GPAW was used to compute the maximum atomic spin moment and maximum gap near the Fermi level of 9 point defects in crystals that contain silicon with PBEsol. The table collects the results.

| crystal | crystal structure | defect | max. spin moment of an atom (μB) | max. gap near the Fermi level (eV) |
|---|---|---|---|---|
| Hf2SiSnO8 | Imm2 | Hf vacancy (site 2 of 2), cell of 23 atoms | 0.376 | 2.1 |
| MgSiO3 | C2/m | Mg-on-Si antisite, cell of 30 atoms | 0.345 | 4.0 |
| SiGe2Sn3N8 | Pm | 12.5% C | 0.228 | 0.5 |
| Si5GeN8 | I-4 | N vacancy (next to 1 Ge and 2 Si), cell of 27 atoms | 0.160 | 1.3 |
| MgSiN2 | Pna2_1 | N vacancy (site 2 of 2), cell of 31 atoms | 0.140 | 2.1 |
| HfSiO4 | F-43m | B-doped, cell of 24 atoms | 0.123 | 4.5 |
| SiS2 | I-42d | Au-doped, cell of 24 atoms | 0.115 | 1.9 |
| Mg2SiSnN4 | I-4 | Mg-on-Si antisite, cell of 40 atoms | 0.114 | 2.0 |
| Si2GeN4 | Cc | 12.5% B | 0.059 | 3.1 |

B-doped HfSiO4 has the largest maximum gap near the Fermi level in the table, at 4.5 eV. SiGe2Sn3N8 with 12.5% C has the smallest, at 0.5 eV. Knowing the maximum gap near the Fermi level of a crystal in this table tells you little about its maximum atomic spin moment. Split the table in two. The 3 crystals that contain oxygen average 3.5 eV in maximum gap near the Fermi level, the rest 1.8 eV.